# Table of effective hole mass and band gap for crystals that contain lead

I calculated effective hole mass and band gap for 14 crystals that contain lead with PBE, using VASP. The results are collected in the table below.

```
crystal	structure	hole mass (mₑ)	band gap (eV)
Pb2SeS	Imma	0.1	0.369
Mg2Pb3Se2S3	R3m	0.2	0.362
Mg3SnPb2Se3S3	Cm	0.3	0.686
Pb5Te2SeS2	I4mm	0.3	0.671
CdPb2Se3	P-3m1	0.4	0.541
NbGaPb2O6	P4/mmm	0.5	1.286
ScTaPb2O6	Amm2	0.6	2.874
Ag2SnPbSe4	I-4	0.7	0.499
CdPb6Te5Se2	R3m	0.8	0.746
Ti2GePbO6	I4mm	0.9	1.697
SiPbB2O6	R-3	1.6	4.432
Sr2Hf3PbO9	P4/mmm	1.7	3.086
SnPb3F10	Pmmm	1.7	2.285
Pb2SO5	C2/m	2.0	3.168
```

The largest effective hole mass in the table belongs to Pb2SO5 (2.0 mₑ), the smallest to Pb2SeS (0.1 mₑ). The band gap and the effective hole mass tend to rise together: a larger band gap usually comes with a larger effective hole mass. This does not hold for Mg3SnPb2Se3S3 and Ag2SnPbSe4. Although Mg3SnPb2Se3S3 has the larger band gap (0.686 eV against 0.499 eV), its effective hole mass of 0.3 mₑ is smaller than that of Ag2SnPbSe4, 0.7 mₑ. I also find the tendency broken by ScTaPb2O6 and CdPb6Te5Se2. The band gap of ScTaPb2O6 is larger, 2.874 eV compared with 0.746 eV, but its effective hole mass of 0.6 mₑ is smaller than the 0.8 mₑ of CdPb6Te5Se2. Averaged over the 7 crystals that contain selenium, the effective hole mass is 0.4 mₑ, against 1.3 mₑ for the remaining ones.